Calculated bulk modulus, density, Young's modulus and elastic constant C44 (method PET-OMat-S, code UPET 0.3.1) are tabulated for 10 crystals that contain platinum.

```
crystal	structure	bulk modulus (GPa)	density (g/cm³)	Young's modulus (GPa)	C44 (GPa)
Ni3Pt2Ru3	P4mm	238.80	13.69	314	151
CoPt	NiAs type	200.71	15.53	248	78
Co3Ni3Pt2	P4mm	160.87	12.72	246	132
MnFe2Ni8Pt	P4mm	126.04	9.97	227	134
FeCo6Pt	Fm-3m	181.19	10.72	225	128
YbPt5	P6/mmm	187.94	17.44	200	72
NbGaPt	half-Heusler	155.69	10.58	154	74
Cu2PtW	P4/mmm	198.21	14.89	103	58
Mg2PtSn	P6_3/mmc	86.10	7.56	90	33
Zr2AgPt	P4/mmm	126.59	10.29	46	27
```

- The highest elastic constant C44 belongs to Ni3Pt2Ru3 and the lowest elastic constant C44 to Zr2AgPt.
- The elastic constant C44 follows the Young's modulus in most cases: a higher Young's modulus, a higher elastic constant C44.
- CoPt and MnFe2Ni8Pt do not follow this: CoPt has the higher Young's modulus (248 GPa against 227 GPa), but its elastic constant C44 is lower (78 GPa against 134 GPa).
- Averaged over the 3 crystals that contain nickel, the elastic constant C44 is 139 GPa, against 67 GPa for the rest.